# Net spin moments per atom for crystals of three elements: calculated values

The table below gives the net spin moments per atom of 8 crystals of three elements, as calculated with PBE in GPAW. Before these calculations, the structures were relaxed with PBEsol. Unlike the other columns, the mean atomic mass follows from the formula and not from the calculations.

```
crystal   structure  mean atomic mass (u)  net moment per atom (μB)
NaCrO2         R-3m                 26.75                      0.75
Fe2NiPt        Pmm2                 91.37                      1.59
LaTiO3         P3m1                 46.95                      0.20
InFe3O6          R3                 37.83                      0.50
Cr2AgTe4     spinel                103.18                      0.78
NbMnC          Pnc2                 53.29                      0.47
MnCoP          Pnma                 48.28                      0.96
Mn2TeS         R-3m                 67.38                      0.00
```

The net spin moment per atom ranges from 0.00 μB for Mn2TeS to 1.59 μB for Fe2NiPt. In this table, the net spin moment per atom does not follow the mean atomic mass in any clear way.